For 12 point defects in crystals that contain carbon, we calculated the distance to the site's neighbours and change in volume per atom with PET-OMat-S as implemented in UPET.

<table>
<tr><th>crystal</th><th>crystal structure</th><th>defect</th><th>mean distance to neighbours (Å)</th><th>change in volume (%)</th></tr>
<tr><td>CuCSN</td><td>R3m</td><td>12.5% Co</td><td>1.90</td><td>0.3</td></tr>
<tr><td>LaB4C2</td><td>Amm2</td><td>N-doped, cell of 28 atoms</td><td>1.93</td><td>1.2</td></tr>
<tr><td>Nb2Cr2CN</td><td>P4mm</td><td>Fe-doped, cell of 24 atoms</td><td>1.94</td><td>-0.1</td></tr>
<tr><td>TaSiC2</td><td>P3m1</td><td>12.5% V</td><td>1.98</td><td>-1.4</td></tr>
<tr><td>Si5SnC6</td><td>Cm</td><td>Ga-doped, cell of 24 atoms</td><td>2.02</td><td>1.8</td></tr>
<tr><td>SiC</td><td>R3m</td><td>3.12% O</td><td>2.02</td><td>-0.2</td></tr>
<tr><td>Si3Sn2C5</td><td>P3m1</td><td>B-doped, cell of 30 atoms</td><td>2.03</td><td>1.5</td></tr>
<tr><td>Ti3CN2</td><td>P-3m1</td><td>8.33% Mo</td><td>2.17</td><td>0.3</td></tr>
<tr><td>Zr4WC5</td><td>R-3m</td><td>Ti-doped, cell of 40 atoms</td><td>2.26</td><td>-0.8</td></tr>
<tr><td>Si4Ge2SnC3</td><td>P3m1</td><td>As-doped, cell of 30 atoms</td><td>2.33</td><td>5.4</td></tr>
<tr><td>ZrTiC2</td><td>R-3m</td><td>12.5% P</td><td>2.41</td><td>5.6</td></tr>
<tr><td>Zr2SnC</td><td>P6_3/mmc</td><td>12.5% Ge</td><td>3.22</td><td>-1.0</td></tr>
</table>

Of all crystals listed, ZrTiC2 with 12.5% P has the largest change in volume per atom (5.6 %), while TaSiC2 with 12.5% V has the smallest change in volume per atom (-1.4 %). The distance to the site's neighbours does not follow the change in volume per atom in any clear way here.